**Computed maximum zone-centre phonon frequency without LO shift and density across crystals of space group I-42m**

For 8 crystals of space group I-42m we calculated the maximum zone-centre phonon frequency without LO shift and density with MACE-MPA-0 in MACE, and the results are in the table below.

```
crystal     max. phonon at Γ, no LO shift (cm⁻¹)  density (g/cm³)
MgBe3O4                                      762              2.9
HfTi3Se8                                     258              5.9
BaZr2SnO6                                    744              6.0
LaLuAl2O6                                    748              7.3
SrCaSn2O6                                    726              5.7
KScZr2O6                                     759              4.5
Cu2HgSiSe4                                   365              6.0
InAgSi2O6                                    779              6.5
```

Of all crystals in the table, LaLuAl2O6 has the highest density (7.3 g/cm³) and MgBe3O4 the lowest density (2.9 g/cm³). The maximum zone-centre phonon frequency without LO shift and the density show no obvious trend against each other in this set. Compare LaLuAl2O6 and KScZr2O6. Their maximum zone-centre phonon frequencies without LO shift are close, 748 cm⁻¹ and 759 cm⁻¹, while their densities are clearly apart, 7.3 g/cm³ and 4.5 g/cm³.